The table covers 16 crystals that contain sodium. For each one it lists the bulk modulus, density and Young's modulus, as calculated in SevenNet 0.13.0 with SevenNet-l3i5.

| crystal | bulk modulus (GPa) | density (g/cm³) | Young's modulus (GPa) |
|---|---|---|---|
| Na6ZnAlSn (Cm) | 17 | 2.270 | 12.1 |
| Na4SiGeS4O2 (Cm) | 29 | 2.297 | 35.3 |
| Na4InBH8Cl2O8 (P-4m2) | 33 | 2.414 | 41.6 |
| NaLi2F3 (Immm) | 54 | 2.571 | 81.2 |
| Na6Se2ClO8F (Fm-3m) | 37 | 2.746 | 51.2 |
| Na8NbGaO8 (C2/m) | 41 | 2.812 | 37.2 |
| Na3CaYSe4 (P-43m) | 32 | 3.013 | 30.4 |
| Na2CuO2 (I4/mmm) | 43 | 3.251 | 57.8 |
| NaAlO2 (R-3m) | 141 | 3.484 | 216.8 |
| KNa2Te3 (P-62m) | 20 | 3.507 | 17.0 |
| Na2Ca6BiSbO12 (R-3) | 80 | 4.382 | 106.2 |
| Na3Co3GeO8 (P2/m) | 110 | 4.701 | 115.8 |
| Na2Ta2S5O (I4/mmm) | 100 | 4.718 | 93.5 |
| NaLiSc4Au2O8 (P-1) | 106 | 5.417 | 87.7 |
| KNaTa2O6 (P4/mmm) | 189 | 6.713 | 267.4 |
| NaYPb2O6 (P4/mmm) | 114 | 6.894 | 115.3 |

As a rule, the crystals with a higher density also have a higher bulk modulus, though the rule is not strict. A counterexample is KNa2Te3, which has a higher density than NaLi2F3 (3.507 g/cm³ against 2.571 g/cm³) and still a bulk modulus that is lower (20 GPa against 54 GPa). NaAlO2 and KNa2Te3 have nearly the same density, 3.484 g/cm³ and 3.507 g/cm³, but clearly different bulk moduli: 141 GPa and 20 GPa. The mean density is 4.152 g/cm³ for the 12 crystals that contain oxygen and 2.840 g/cm³ for all the others.